### Calculated mean nearest-neighbour distance and band gap of crystals that contain oxygen

This table holds calculated mean nearest-neighbour distance and band gap for 10 crystals that contain oxygen. The method is MS1, the program VASP 6.6.1. Unlike the other columns, the mean atomic mass comes from the formula alone.

| crystal | structure | mean nearest-neighbour distance (Å) | band gap (eV) | mean atomic mass (u) |
|---|---|---|---|---|
| ZrPb2O4 | I4/mmm | 2.17 | 2.05 | 81.4 |
| ZrWMoO8 | Cm | 1.80 | 3.17 | 45.4 |
| BaTiO3 | Amm2 | 2.14 | 2.29 | 46.6 |
| SiGe3N4O2 | P1 | 1.73 | 3.83 | 33.4 |
| HgO | rock salt | 2.45 | 0.00 | 108.3 |
| GeSn3O8 | Pmmm | 2.00 | 1.23 | 46.4 |
| PbO2 | Pa-3 | 2.21 | 0.00 | 79.7 |
| Hf3GeO8 | Pmmm | 2.01 | 2.02 | 61.3 |
| Ca3GeO | Pm-3m | 2.58 | 0.33 | 41.8 |
| SiGeN2O | P2_1 | 1.69 | 4.41 | 28.9 |

The mean nearest-neighbour distance ranges from 1.69 Å for SiGeN2O to 2.58 Å for Ca3GeO. Crystals with a larger mean nearest-neighbour distance mostly have a smaller band gap. Exceptions exist. For ZrPb2O4, the mean nearest-neighbour distance is 2.17 Å and the band gap 2.05 eV, for GeSn3O8 they are 2.00 Å and 1.23 eV, so the mean nearest-neighbour distance of ZrPb2O4 is larger while its band gap is larger.